The table below lists the density and volume per atom of 9 crystals that contain osmium, calculated with PBEsol in GPAW. The column for mean atomic mass is derived from the chemical formulae rather than from the calculations.

| crystal | density (g/cm³) | volume per atom (Å³) | mean atomic mass (u) |
|---|---|---|---|
| OsO2 (rutile) | 11.78 | 10.44 | 74.1 |
| TiOsP (P-62m) | 10.91 | 13.65 | 89.7 |
| CsOs2O6 (Fd-3m) | 7.83 | 14.36 | 67.7 |
| OsSi (NiAs type) | 12.56 | 14.43 | 109.2 |
| TiOs2 (P6_3/mmc) | 15.47 | 15.33 | 142.8 |
| NbOs2 (cubic Laves) | 16.76 | 15.63 | 157.8 |
| HfOs2 (P6_3/mmc) | 19.03 | 16.26 | 186.3 |
| OsSi (P6_3/mmc) | 10.57 | 17.15 | 109.2 |
| YOs2 (P6_3/mmc) | 14.88 | 17.46 | 156.5 |

A positive relation between mean atomic mass and volume per atom is apparent. Crystals whose mean atomic mass is higher generally have a larger volume per atom, though not in every case. NbOs2 and OsSi (P6_3/mmc) go against this tendency. NbOs2 has the higher mean atomic mass of the two (157.8 u against 109.2 u). Yet its volume per atom is smaller: 15.63 Å³ against 17.15 Å³. HfOs2 and YOs2 likewise do not follow the tendency. HfOs2 shows the higher mean atomic mass, 186.3 u compared with 156.5 u for YOs2, but its volume per atom, 16.26 Å³, is smaller than the 17.46 Å³ of YOs2. Of all entries, YOs2 has the largest volume per atom and OsO2 the smallest volume per atom, at 17.46 Å³ and 10.44 Å³ respectively.